## Overview of the calculated energy above the bulk and mean nearest-neighbour distance of sheets that contain sulfur

For 8 sheets that contain sulfur, the energy above the bulk and mean nearest-neighbour distance were calculated with PBE+D3(BJ). The calculations were performed with GPAW, and the results are collected in the table.

| crystal | form | energy above the bulk (J/m²) | mean nearest-neighbour distance (Å) |
|---|---|---|---|
| CeZrS2O2 | single layer | 0.391 | 2.36 |
| NbAsS4 | single layer | 0.436 | 2.40 |
| Ta2ZnS4 | 2 layers | 0.582 | 2.47 |
| VSn2Se3S3 | single layer | 0.379 | 2.52 |
| Ta2Se3S | single layer | 0.557 | 2.53 |
| Sn3Se2S4 | 2 layers | 0.331 | 2.60 |
| Sn3Se4S2 | 2 layers | 0.353 | 2.65 |
| BiSb3Te3S3 | single layer | 0.450 | 2.84 |

The mean nearest-neighbour distance is largest for BiSb3Te3S3 (2.84 Å) and smallest for CeZrS2O2 (2.36 Å). A systematic dependence of the mean nearest-neighbour distance on the energy above the bulk cannot be identified from these data.